We calculated the distance to the site's neighbours and change in volume per atom of 15 point defects in crystals that contain silicon with PET-MAD-S 1.6+D3(BJ) in UPET, and the results are listed below.

| crystal | crystal structure | defect | mean distance to neighbours (Å) | change in volume (%) |
|---|---|---|---|---|
| SnSiO4 | Cmmm | 6.25% F, +1% biaxial strain in the (001) plane | 1.981 | 1.4 |
| Ti2Si3C5 | R3m | 25% In | 2.168 | 2.5 |
| Si3Ge6SnPb2 | P31m | Ga-doped, cell of 36 atoms | 2.426 | -2.1 |
| Si3Ge3N8 | Pm | 6.25% O | 1.859 | 0.1 |
| RuSi | P2_13 | 6.25% Re | 2.696 | 0.3 |
| SiGe5N8 | Pm | 12.5% O | 1.870 | 0.6 |
| Si4Ge5Sn | I-4 | 25% B | 2.107 | -8.1 |
| Si5Ge2SnC4 | R3 | Sb-doped, cell of 24 atoms | 2.475 | 2.6 |
| Si3GeC2 | C2 | 25% As | 2.314 | -0.4 |
| SiC | P6_3mc | Sb-doped, cell of 32 atoms | 2.047 | 3.0 |
| TiSi2GeO8 | Pm | Ga-doped, cell of 48 atoms | 1.933 | 0.8 |
| SiGe2 | F222 | 25% As, −1% biaxial strain in the (110) plane | 2.420 | 1.7 |
| Co4Si3Ge | R3 | 12.5% Ni | 2.524 | 0.5 |
| SiPbC2 | P3m1 | 11.1% Ga | 2.122 | 1.1 |
| Si4SnC5 | P3m1 | P-doped, cell of 40 atoms | 2.160 | 2.6 |

The change in volume per atom ranges from -8.1 % for Si4Ge5Sn with 25% B up to 3.0 % for Sb-doped SiC. For these crystals, the change in volume per atom and the distance to the site's neighbours appear to vary independently of each other.